Density of states near the Fermi level, volume per atom and lattice parameter c of crystals of the WC type

For 7 crystals of the WC type, we calculated the density of states near the Fermi level, volume per atom and lattice parameter c with PBEsol, using GPAW 26.7.0. The results are collected in the following table. The mean atomic mass is taken from the formula of each crystal rather than from the calculations.

| crystal | DOS within 0.2 eV of the Fermi level (states/eV per atom) | volume per atom (Å³) | mean atomic mass (u) | c (Å) |
|---|---|---|---|---|
| GaN | 0.3 | 10.10 | 41.9 | 2.67 |
| CdHg | 0.3 | 21.98 | 156.5 | 4.56 |
| MgPb | 0.5 | 25.83 | 115.8 | 5.12 |
| NbCu | 0.8 | 14.83 | 78.2 | 4.61 |
| NbAg | 0.8 | 16.98 | 100.4 | 4.96 |
| TiCu | 1.1 | 13.82 | 55.7 | 4.53 |
| HfV | 1.4 | 17.87 | 114.7 | 4.49 |

There is no clear connection between the density of states near the Fermi level and the mean atomic mass of these crystals.